The table lists gap between filled and empty levels and maximum atomic spin moment for 10 point defects in crystals that contain calcium. All values were calculated with HSE06 in VASP. Structure relaxation used a different method: r2SCAN.

```
crystal  crystal structure                               defect  gap between filled and empty levels (eV)  max. spin moment of an atom (μB)
CaWO4               I4_1/a            V-doped, cell of 24 atoms                                      0.57                               0.2
CaGe2O5                P-1            B-doped, cell of 32 atoms                                      2.27                               0.5
Ca2PbO4               Pbam         Ca vacancy, cell of 27 atoms                                      0.63                               0.7
CaBr2                    –  Br vacancy, sheet, cell of 35 atoms                                      1.70                               0.1
CaSiO3    cubic perovskite           Bi-doped, cell of 40 atoms                                      0.76                               0.4
Ca2SiO4             I4/mmm           Sb-doped, cell of 35 atoms                                      1.10                               0.4
CaF2              fluorite                                25% K                                      0.00                               0.1
CaTe2                 Pa-3           As-doped, cell of 24 atoms                                      0.84                               0.3
CaC2                  C2/m            B-doped, cell of 24 atoms                                      1.70                               0.4
RbCaF3    cubic perovskite          F vacancy, cell of 39 atoms                                      1.39                               0.0
```

In this set, the maximum atomic spin moment does not follow the gap between filled and empty levels in any clear way. The largest gap between filled and empty levels belongs to B-doped CaGe2O5, at 2.27 eV. The smallest belongs to CaF2 with 25% K, at 0.00 eV.